**Memo on refractive index, minimum direct gap and maximum zone-centre phonon frequency without LO shift of crystals that contain oxygen**

This memo covers 7 crystals that contain oxygen. For each one the table gives the refractive index, minimum direct gap and maximum zone-centre phonon frequency without LO shift, calculated with PBEsol in VASP.

```
crystal,structure,long-wavelength refractive index,minimum direct gap (eV),"max. phonon at Γ, no LO shift (cm⁻¹)"
Si2GeSnO8,P1,1.7,3.161,1135
LiBO2,I-42d,1.7,7.277,956
LuTaO4,I4_1/amd,2.0,4.232,937
ScVO4,Cmcm,2.1,2.998,936
BBiO4,I-4,2.4,1.307,916
NaLiTa2O6,Amm2,2.2,2.804,906
Mg7ZnO8,Cmmm,1.8,3.817,574
```

No crystal in the table exceeds LiBO2 in minimum direct gap (7.277 eV), and none falls below BBiO4 (1.307 eV). The data show an inverse link between minimum direct gap and refractive index, although some crystals may not follow it. I find that LuTaO4 and Si2GeSnO8 break the tendency. LuTaO4 has the larger minimum direct gap (4.232 eV to 3.161 eV), while its refractive index, 2.0, is higher than that of Si2GeSnO8, 1.7.